## Values of band gaps for a set of crystals of space group Immm

This table holds band gaps for 10 crystals of space group Immm. The calculations used LDA as implemented in Elk. A note on structures. These were relaxed with PBEsol before the calculations here. Unlike the other columns, the mean atomic mass needs no calculation. The formula gives it.

```
crystal	band gap (eV)	mean atomic mass (u)
Ge2SnSe3	0.000	83.48
Zr2HfN3	0.000	67.16
Ca2MgSe3	2.083	56.90
TaNbV2S8	0.000	52.69
Zr3CN2	0.000	52.28
Zr2TiN3	0.000	45.39
Al2InN3	2.370	35.13
Ca2MgS3	2.347	33.44
Al2GaN3	2.517	27.62
Ca2MgO3	4.028	25.41
```

A rough rule holds in this set. A larger band gap tends to come with a lower mean atomic mass. Treat it as a tendency only. The trend does not hold for every pair. Compare Ca2MgSe3 with Zr2TiN3. The band gap of Ca2MgSe3 is 2.083 eV, that of Zr2TiN3 is 0.000 eV. But the mean atomic mass of Ca2MgSe3 is higher, at 56.90 u against 45.39 u. The values Ca2MgO3 4.028 eV, Ca2MgS3 2.347 eV, Ca2MgSe3 2.083 eV form a clean series. Only one element changes, from group member to group member. The band gap goes down at every step. In this table, 3 crystals contain calcium. Their mean band gap is 2.819 eV. The remaining crystals average 0.698 eV.